## Films that contain molybdenum: mean nearest-neighbour distance and surface energy

Listed below are the mean nearest-neighbour distance and surface energy of 13 films that contain molybdenum, as calculated in SevenNet 0.13.0 with SevenNet-0.

<table>
<tr><th>crystal</th><th>crystal structure</th><th>film</th><th>mean nearest-neighbour distance (Å)</th><th>surface energy (J/m²)</th></tr>
<tr><td>MoGeO4(010)</td><td>Cmmm</td><td>10.1 Å</td><td>1.9126</td><td>0.7</td></tr>
<tr><td>MoB2(11-20)</td><td>P6/mmm</td><td>7.5 Å</td><td>1.9454</td><td>1.2</td></tr>
<tr><td>MoO2(100)</td><td>P4_2/mnm</td><td>4.7 Å</td><td>1.9797</td><td>1.2</td></tr>
<tr><td>ZrMoN2(11-20)</td><td>P-6m2</td><td>5.5 Å</td><td>2.0701</td><td>0.6</td></tr>
<tr><td>TaMoN(100)</td><td>P4/nmm</td><td>7.7 Å</td><td>2.1203</td><td>2.5</td></tr>
<tr><td>TiCo2MoSi2(100)</td><td>Pmn2_1</td><td>5.4 Å</td><td>2.3474</td><td>2.2</td></tr>
<tr><td>TiNiWMo(110)</td><td>F-43m</td><td>4.4 Å</td><td>2.4876</td><td>2.1</td></tr>
<tr><td>W5Mo(010)</td><td>Cmmm</td><td>4.5 Å</td><td>2.5018</td><td>2.9</td></tr>
<tr><td>MoSi(001)</td><td>P2_13</td><td>7.3 Å</td><td>2.5494</td><td>1.7</td></tr>
<tr><td>CoMo(101)</td><td>P4/mmm</td><td>8.5 Å</td><td>2.5581</td><td>2.3</td></tr>
<tr><td>Pd8Mo(100)</td><td>I4/mmm</td><td>8.2 Å</td><td>2.6939</td><td>1.5</td></tr>
<tr><td>TaMo(100)</td><td>Cmmm</td><td>8.0 Å</td><td>2.7037</td><td>2.8</td></tr>
<tr><td>Ta3WMo2(101)</td><td>P4/mmm</td><td>9.1 Å</td><td>2.7141</td><td>3.1</td></tr>
</table>

In most cases, a higher surface energy is accompanied by a larger mean nearest-neighbour distance. The tendency does not hold for TaMoN(100) and Pd8Mo(100). The surface energy is 2.5 J/m² for TaMoN(100) and 1.5 J/m² for Pd8Mo(100), but the mean nearest-neighbour distance of TaMoN(100), 2.1203 Å, is smaller than the 2.6939 Å of Pd8Mo(100). The surface energy ranges from 0.6 J/m² for ZrMoN2(11-20) to 3.1 J/m² for Ta3WMo2(101). Averaged over the 3 crystals that contain tantalum, the surface energy is 2.8 J/m². For the others, the mean is 1.6 J/m².